Crystals that contain nitrogen: band gaps

Calculated values of the band gaps for 11 crystals that contain nitrogen are collected in the table. The calculations used LDA in CP2K 2026.2. The crystal structures were relaxed beforehand with PBE+D3(BJ), a different method from the one used for these values. Only the formula is needed for the mean atomic mass, so it does not depend on the calculations.

| crystal | structure | band gap (eV) | mean atomic mass (u) |
|---|---|---|---|
| AlB7N8 | Amm2 | 2.156 | 13.4 |
| AlB5N6 | Amm2 | 2.984 | 13.8 |
| AlB3N4 | P-6m2 | 3.389 | 14.4 |
| B4PN3 | Imm2 | 0.492 | 14.5 |
| AlBN2 | R3 | 1.975 | 16.5 |
| Al2B4AsN5 | P3m1 | 0.000 | 20.2 |
| InB3N4 | Imm2 | 0.000 | 25.4 |
| B3SbN4 | Pmm2 | 0.000 | 26.3 |
| In3B5N8 | P3m1 | 0.000 | 31.9 |
| Ga4PN3 | Imm2 | 0.243 | 44.0 |
| MoN | NiAs type | 0.000 | 55.0 |

AlB3N4 and B4PN3 have nearly the same mean atomic mass (14.4 u and 14.5 u), but clearly different values of band gap: 3.389 eV and 0.492 eV. On the whole, the band gap is smaller where the mean atomic mass is higher. The tendency does not hold for Ga4PN3 and Al2B4AsN5: Ga4PN3 has the higher mean atomic mass, 44.0 u against 20.2 u, but a larger band gap, 0.243 eV against 0.000 eV. Splitting the table, the 5 crystals that contain aluminium give a mean band gap of 2.101 eV and the remaining ones 0.122 eV. Keep in mind that LDA usually gives band gaps smaller than those measured.